Calculated mean nearest-neighbour distance, lattice parameter c, formation energy and density of states near the Fermi level for crystals of space group P-62m that contain silicon

Here are 6 crystals of space group P-62m that contain silicon. For each one the table gives the mean nearest-neighbour distance, lattice parameter c, formation energy and density of states near the Fermi level. These are calculated values, from PBE runs in the unnamed plane-wave code.

| crystal | mean nearest-neighbour distance (Å) | c (Å) | formation energy (eV/atom) | DOS within 0.2 eV of the Fermi level (states/eV per atom) |
|---|---|---|---|---|
| NiPdSi | 2.3800 | 3.5043 | −0.6243 | 0.253 |
| TiCoSi | 2.4150 | 3.7129 | −0.7906 | 0.750 |
| PdPtSi | 2.4578 | 3.6623 | −0.7123 | 0.190 |
| TiReSi | 2.5161 | 3.2430 | −0.7266 | 0.248 |
| ZrRuSi | 2.5868 | 3.7021 | −0.9380 | 0.461 |
| Zr3VRu3Si2 | 2.6064 | 3.8673 | −0.7202 | 0.667 |

- The lattice parameter c ranges from 3.2430 Å for TiReSi to 3.8673 Å for Zr3VRu3Si2.
- Here lattice parameter c and density of states near the Fermi level mostly rise together. A larger lattice parameter c usually comes with a higher density of states near the Fermi level.
- PdPtSi is an exception. Its lattice parameter c is larger than that of NiPdSi (3.6623 Å against 3.5043 Å). Yet its density of states near the Fermi level is lower: 0.190 states/eV per atom against 0.253 states/eV per atom.
- A near match in lattice parameter c (3.7129 Å for TiCoSi, 3.7021 Å for ZrRuSi) does not mean a near match in density of states near the Fermi level. Here it is 0.750 states/eV per atom against 0.461 states/eV per atom.